### Point defects in crystals that contain magnesium compared by gap between filled and empty levels, outward shift of the neighbours and defect formation energy

The table below lists the calculated gap between filled and empty levels, outward shift of the neighbours and defect formation energy of 12 point defects in crystals that contain magnesium. All values were obtained with PBEsol in VASP.

```
crystal      crystal structure                                             defect  gap between filled and empty levels (eV)  mean outward shift of neighbours (Å)  defect formation energy (eV)
Mg2SiGeO6                   R3         Mg vacancy (site 2 of 2), cell of 39 atoms                                     0.000                                  0.08                           8.7
Mg6ZnO7                   C2/m         Mg vacancy (site 3 of 3), cell of 41 atoms                                     0.000                                  0.14                           7.8
Mg4Si3SnN8                 P-4         Mg vacancy (site 3 of 3), cell of 31 atoms                                     0.000                                  0.12                           6.0
MgSn2Br6                 P-31m                       Br vacancy, cell of 26 atoms                                     0.090                                 -0.21                           2.5
MgZn2Cd3Te6               P3m1         Te vacancy (site 4 of 6), cell of 35 atoms                                     0.739                                 -0.65                           2.5
MgZnTe2                   P3m1                Te-on-Zn antisite, cell of 36 atoms                                     0.780                                  0.32                           2.3
Mg3Sb2                   P-3m1         Mg vacancy (6-fold site), cell of 44 atoms                                     0.000                                  0.05                           1.8
MgCdTe2                  P-4m2                Cd-on-Mg antisite, cell of 32 atoms                                     1.339                                  0.02                           0.9
Mg3AsP                    Pmm2                 As-on-P antisite, cell of 30 atoms                                     1.171                                  0.04                           0.1
Mg2Zn3SeS4                 R3m                 S-on-Se antisite, cell of 40 atoms                                     1.879                                 -0.09                          -0.5
MgZnO2                   P-3m1  Mg-on-Zn antisite (site 1 of 2), cell of 48 atoms                                     2.037                                 -0.02                          -2.9
Mg2TiGeO6                   R3                Ti-on-Ge antisite, cell of 40 atoms                                     3.369                                  0.04                          -4.3
```

When the crystals are compared pairwise, the one with the higher defect formation energy mostly has the smaller gap between filled and empty levels. Not every pair follows the rule. For the Br vacancy in MgSn2Br6 the defect formation energy is 2.5 eV and for the Mg vacancy in Mg3Sb2 it is 1.8 eV, yet the gap between filled and empty levels of the Br vacancy in MgSn2Br6 (0.090 eV) is larger than that of the Mg vacancy in Mg3Sb2 (0.000 eV).

Each defect is taken as neutral, and its energy is computed for atoms exchanged with the pure elements.